### Work function and density of states near the Fermi level for a set of films that contain titanium

Here are 7 films that contain titanium with their work function and density of states near the Fermi level. None of these numbers were measured. They come from r2SCAN calculations run in VASP 6.6.1. A separate method, PBEsol, was used earlier to relax the crystal structures.

| crystal | crystal structure | film | work function (eV) | DOS within 0.2 eV of the Fermi level (states/eV per atom) |
|---|---|---|---|---|
| ZrTiSi2(010) | Pmc2_1 | 15.4 Å | 3.8 | 0.578 |
| TiRh2W(110) | P4/mmm | 7.9 Å | 4.3 | 0.847 |
| Ti2N(001) | I4_1/amd | 8.8 Å | 3.6 | 0.487 |
| Ti2CN(110) | P4/mmm | 4.2 Å | 3.2 | 0.340 |
| ZrTiN2(010) | Pmmn | 4.4 Å | 2.6 | 0.480 |
| TiWSi4(010) | Amm2 | 10.0 Å | 4.7 | 0.524 |
| TiPt(001) | Pmma | 4.8 Å | 4.3 | 0.767 |

The work function ranges from 2.6 eV for ZrTiN2(010) up to 4.7 eV for TiWSi4(010). There is a clear trend. A larger work function tends to come with a higher density of states near the Fermi level. A few crystals may break it. Not every crystal fits. TiWSi4(010) has a larger work function than TiRh2W(110), 4.7 eV against 4.3 eV. Yet its density of states near the Fermi level is lower, 0.524 states/eV per atom against 0.847 states/eV per atom.